Table of interlayer binding energy and layer spacing for sheets that contain tellurium

The 9 sheets that contain tellurium in this table are compared by interlayer binding energy and layer spacing. The calculations used PBE+D3(BJ) and were run in GPAW 26.7.0.

| crystal | form | binding energy of the two layers (J/m²) | layer spacing (Å) |
|---|---|---|---|
| ZrTe2 | parallel, Te over a deeper Te | 0.5485 | 6.5884 |
| ScSbTeSe2 | parallel, Te over a deeper Se | 0.4270 | 9.6144 |
| ScBiTeSe2 | turned 180°, Te over Bi | 0.3921 | 9.8154 |
| InSbTeSe2 | parallel, Te over a deeper Se | 0.3996 | 9.5070 |
| GaTlTeSe | parallel, Te over a hollow | 0.3374 | 8.2429 |
| In2Te3 | parallel, Te over a deeper Te | 0.5064 | 9.3831 |
| WTeS | turned 180°, S over W | 0.6002 | 6.4700 |
| WTeSe | turned 180°, Te over W | 0.6004 | 6.6332 |
| VTeSe | turned 180°, Se over V | 0.5816 | 6.4355 |

Sorted by layer spacing, the crystals fall roughly into the reverse order by interlayer binding energy. A larger layer spacing usually comes with a lower interlayer binding energy. ScSbTeSe2 and GaTlTeSe run against this tendency. Although the layer spacing of ScSbTeSe2 is larger, 9.6144 Å as against 8.2429 Å, its interlayer binding energy (0.4270 J/m²) is higher than that of GaTlTeSe (0.3374 J/m²). In the same way, the interlayer binding energy of WTeSe (0.6004 J/m²) is higher than that of VTeSe (0.5816 J/m²), even though WTeSe has the larger layer spacing of the two (6.6332 Å and 6.4355 Å respectively). Of the crystals listed, WTeSe has the highest interlayer binding energy, 0.6004 J/m², and GaTlTeSe has the lowest, 0.3374 J/m².